Point defects in crystals that contain oxygen: maximum gap near the Fermi level and distance to the site's neighbours

For 12 point defects in crystals that contain oxygen, the maximum gap near the Fermi level and distance to the site's neighbours were calculated with PBE+D3(BJ), using SIESTA, and the results are collected in the following table.

```
crystal   crystal structure                      defect  max. gap near the Fermi level (eV)  mean distance to neighbours (Å)
CsHSO4               P2_1/c  Rb-doped, cell of 28 atoms                                5.65                             3.22
ZnO             zinc blende                      25% Cl                                0.48                             2.47
MgZn5O6                P31m  Cl-doped, cell of 36 atoms                                1.35                             2.42
LaAuO2             P6_3/mmc                    12.5% Cd                                2.61                             2.39
Mg3Zn5O8               Imm2  La-doped, cell of 32 atoms                                1.61                             2.28
Na2O           antifluorite  Li-doped, cell of 48 atoms                                2.08                             2.27
IClO                    R-3   N-doped, cell of 36 atoms                                0.75                             2.06
Zn3CdO4                 R3m  Li-doped, cell of 32 atoms                                0.54                             2.00
Mg3ZnO4               Pm-3m  Al-doped, cell of 32 atoms                                2.12                             1.96
Si3SnO8                Cmmm   B-doped, cell of 24 atoms                                3.05                             1.82
Cu2O                  Pn-3m                       25% N                                0.72                             1.81
LiO                P6_3/mmc   N-doped, cell of 32 atoms                                0.63                             1.44
```

Knowing the maximum gap near the Fermi level of a crystal in this table does not allow a reliable estimate of its distance to the site's neighbours. Of the crystals listed, Rb-doped CsHSO4 has the largest distance to the site's neighbours, 3.22 Å, and N-doped LiO the smallest, 1.44 Å.